**Table of transverse speed of sound and elastic constant C33 for crystals that contain lanthanum**

For 8 crystals that contain lanthanum, this entry gives transverse speed of sound and elastic constant C33 as obtained from SevenNet-0+D3(BJ) calculations in SevenNet 0.13.0.

```
crystal,structure,transverse speed of sound (km/s),C33 (GPa)
KLaZr2O6,P4/mmm,3.86,331.57
KLaSn2O6,P4/mmm,3.47,275.24
LaYAlGaO6,R3,3.26,254.21
LaGa2BiO6,R3,2.84,197.93
LaY2ScO6,R3,3.16,168.05
LaNdO3,P3m1,2.25,134.63
LaZnPO,P4/nmm,2.52,99.27
LaZnSbO,P4/nmm,1.85,53.12
```

Of the crystals listed, KLaZr2O6 has the highest elastic constant C33, 331.57 GPa, and LaZnSbO the lowest, 53.12 GPa. A higher elastic constant C33 goes, on the whole, with a higher transverse speed of sound. LaGa2BiO6 runs against this tendency: its elastic constant C33 of 197.93 GPa is higher than that of LaY2ScO6 (168.05 GPa), yet its transverse speed of sound, 2.84 km/s, is lower than the 3.16 km/s of LaY2ScO6.